The mean nearest-neighbour distance, bulk modulus, density and shear modulus of crystals that contain oxygen from calculation

The table lists the mean nearest-neighbour distance, bulk modulus, density and shear modulus of 15 crystals that contain oxygen, calculated with MACE-MPA-0+D3(BJ) in MACE 0.3.16.

\begin{tabular}{lrrrr}
\hline
crystal & mean nearest-neighbour distance (Å) & bulk modulus (GPa) & density (g/cm³) & shear modulus (GPa) \\
\hline
HfZn2SnO6 (R3) & 1.9994 & 145.5 & 7.478 & 78.55 \\
Ba2ZrTiO6 (Fm-3m) & 2.1908 & 160.4 & 6.064 & 94.20 \\
MgZn4O5 (C2/m) & 2.1303 & 184.7 & 6.174 & 77.68 \\
ZnCdSiO4 (I2\_12\_12\_1) & 1.7763 & 103.5 & 5.015 & 25.60 \\
GaIn3Cd2O8 (R-3m) & 2.1122 & 135.8 & 6.728 & 44.81 \\
Sr2ZrSnO6 (C2/m) & 2.1631 & 151.6 & 5.799 & 75.73 \\
HfTiGe2O8 (I-4) & 1.8355 & 214.2 & 6.937 & 81.37 \\
Sc2TaNbO8 (Cm) & 1.9464 & 155.9 & 4.890 & 52.44 \\
BaZr2PbO6 (Amm2) & 2.1970 & 140.2 & 6.876 & 70.57 \\
Sr3Si6N2O12 (P-3) & 1.7670 & 73.4 & 3.659 & 40.14 \\
HfSiGeSnO8 (Pm) & 1.9092 & 214.3 & 6.913 & 114.24 \\
La2ScInO6 (P2\_1/c) & 2.1740 & 157.2 & 6.463 & 69.92 \\
ZnWO4 (F-43m) & 1.8284 & 60.7 & 3.213 & 7.64 \\
Zr3HfO8 (Cm) & 2.0154 & 156.9 & 5.335 & 45.80 \\
Cs3AgO (P6\_3/mmc) & 3.0379 & 12.0 & 4.587 & 9.10 \\
\hline
\end{tabular}

A higher bulk modulus was, as a rule, accompanied by a higher shear modulus. One deviation concerned La2ScInO6 and HfZn2SnO6. Although La2ScInO6 had the higher bulk modulus, with 157.2 GPa against 145.5 GPa, its shear modulus (69.92 GPa) was lower than that of HfZn2SnO6 (78.55 GPa). The trend was likewise not followed by Zr3HfO8 relative to BaZr2PbO6. The bulk modulus was 156.9 GPa for Zr3HfO8 and 140.2 GPa for BaZr2PbO6, while the shear modulus was 45.80 GPa for Zr3HfO8 and 70.57 GPa for BaZr2PbO6, so a higher bulk modulus was paired with a shear modulus that was lower. Grouping the crystals showed a mean bulk modulus of 182.7 GPa for the 4 that contain hafnium, against 121.4 GPa for all others. The extremes of the bulk modulus were 214.3 GPa for HfSiGeSnO8 and 12.0 GPa for Cs3AgO.